Crystals that contain gold and their maximum zone-centre phonon frequency without LO shift and minimum optical phonon frequency

We used UPET with PET-MAD-S 1.6 to calculate the maximum zone-centre phonon frequency without LO shift and minimum optical phonon frequency of 9 crystals that contain gold. The table shows the values.

| crystal | structure | max. phonon at Γ, no LO shift (cm⁻¹) | min. optical phonon at Γ (cm⁻¹) |
|---|---|---|---|
| Cs2AuSbBr6 | P4/mmm | 148.9 | 20.02 |
| Lu6AuHg | Pm-3 | 167.6 | 22.29 |
| InAuPd2Sn2 | P-3m1 | 175.0 | 38.31 |
| Zn2Au3 | R-3m | 200.3 | 28.76 |
| GaAuTeSe | P3m1 | 258.7 | 29.46 |
| LuAuSeS | I4_1md | 264.1 | -31.44 |
| Zr2CuAuSi4 | P-4m2 | 343.1 | 98.43 |
| Li2GaAu | F-43m | 393.1 | 126.72 |
| ZnAu2SiS4 | I-4 | 470.0 | -55.23 |

The minimum optical phonon frequency and the maximum zone-centre phonon frequency without LO shift show no clear relation in this table. The maximum zone-centre phonon frequency without LO shift ranges from 148.9 cm⁻¹ for Cs2AuSbBr6 to 470.0 cm⁻¹ for ZnAu2SiS4. In the table, imaginary phonon frequencies are given with a negative sign. Any structure with such a frequency is unstable in this form.